**Results for point defects in crystals that contain oxygen: maximum atomic spin moment, maximum gap near the Fermi level and defect formation energy**

The maximum atomic spin moment, maximum gap near the Fermi level and defect formation energy of 11 point defects in crystals that contain oxygen were computed at the LDA level with Quantum ESPRESSO. The table below collects the results.

| crystal | crystal structure | defect | max. spin moment of an atom (μB) | max. gap near the Fermi level (eV) | defect formation energy (eV) |
|---|---|---|---|---|---|
| SiO2 | C222_1 | F interstitial, cell of 37 atoms | 0.28 | 5.3 | −0.035 |
| Ba3GeO5 | I4/mcm | Ba vacancy (10-fold site), cell of 35 atoms | 0.36 | 3.8 | 7.770 |
| HfO2 | P4_2/nmc | Hf vacancy, cell of 23 atoms | 0.52 | 3.6 | 5.774 |
| ZrHfO4 | P-4m2 | Zr vacancy, −0.75% biaxial strain in the (001) plane, cell of 23 atoms | 0.54 | 3.3 | 17.311 |
| NaLiNb2O6 | R3 | Li vacancy, cell of 39 atoms | 0.08 | 2.9 | 5.322 |
| Be5CdO6 | Cm | Be vacancy (site 3 of 5), cell of 35 atoms | 0.35 | 2.9 | 8.321 |
| SnSiO4 | Cmmm | Si vacancy, cell of 23 atoms | 0.46 | 2.5 | 14.337 |
| Na3ClO | Pm-3m | Na vacancy, cell of 34 atoms | 0.28 | 2.3 | 2.953 |
| HfSnO4 | P2_1/m | Hf vacancy, cell of 23 atoms | 0.63 | 1.9 | 18.018 |
| AlIn3O6 | R3 | In vacancy (site 2 of 3), cell of 39 atoms | 0.32 | 1.8 | 8.576 |
| CdSnO3 | R-3 | Sn vacancy, cell of 39 atoms | 0.41 | 0.9 | 11.472 |

The calculated maximum atomic spin moment was largest for the Hf vacancy in HfSnO4 (0.63 μB) and smallest for the Li vacancy in NaLiNb2O6 (0.08 μB). A higher defect formation energy generally went together with a larger maximum atomic spin moment. One exception was the In vacancy in AlIn3O6: its defect formation energy was higher than that of the Hf vacancy in HfO2 (8.576 eV against 5.774 eV), yet its maximum atomic spin moment was smaller (0.32 μB against 0.52 μB). Of the entries, 3 contain hafnium. Their mean maximum atomic spin moment was 0.56 μB, compared with 0.32 μB for the others.